Results for crystals of two elements: minimum direct gap and effective hole mass

This table gives the minimum direct gap and effective hole mass for 8 crystals of two elements. The values come from calculations with SCAN+rVV10, done in VASP. The column with the mean atomic mass is not a computed result. It is derived from the formula.

| crystal | structure | minimum direct gap (eV) | mean atomic mass (u) | hole mass (mₑ) |
|---|---|---|---|---|
| CdTe | wurtzite | 1.0 | 120 | 0.208 |
| TeO2 | P4_12_12 | 3.3 | 53 | 2.820 |
| PdO2 | CdI2 type | 1.8 | 46 | 3.053 |
| GaN | wurtzite | 2.2 | 42 | 0.420 |
| ZnO | wurtzite | 1.1 | 41 | 0.545 |
| CaF2 | fluorite | 8.2 | 26 | 1.961 |
| AlN | rock salt | 6.6 | 20 | 0.555 |
| SiO2 | I-42d | 6.5 | 20 | 3.678 |

At the top of the range in minimum direct gap stands CaF2, with 8.2 eV. At the bottom stands CdTe, with 1.0 eV. The mean atomic mass and the minimum direct gap tend to move in opposite directions. Where the mean atomic mass is higher, the minimum direct gap is mostly smaller. TeO2 does not fit the pattern when set beside ZnO. Its mean atomic mass is higher (53 u against 41 u). Its minimum direct gap is larger (3.3 eV against 1.1 eV).